Density, lattice parameter c, static permittivity and Young's modulus for a set of crystals of space group C222_1

Here you find 6 crystals of space group C222_1 with their density, lattice parameter c, static permittivity and Young's modulus, all calculated with PBEsol using VASP 6.6.1.

| crystal | density (g/cm³) | c (Å) | static relative permittivity | Young's modulus (GPa) |
|---|---|---|---|---|
| SiGeO4 | 3.114 | 7.01 | 4.84 | 55.3 |
| SnSiO4 | 3.591 | 7.47 | 5.48 | 30.6 |
| MgZnCdS3 | 3.741 | 5.59 | 8.41 | 58.1 |
| NaLiAl2O4 | 2.645 | 6.68 | 6.33 | 111.6 |
| SiCO4 | 2.825 | 6.24 | 5.22 | 135.3 |
| SiO2 | 2.162 | 8.32 | 3.96 | 52.2 |

On the whole, lattice parameter c falls as static permittivity rises in this table, though not in every case. There are exceptions, such as SnSiO4 and SiGeO4: SnSiO4 has the higher static permittivity (5.48 against 4.84), yet its lattice parameter c is larger (7.47 Å against 7.01 Å). The static permittivity ranges from 3.96 for SiO2 up to 8.41 for MgZnCdS3.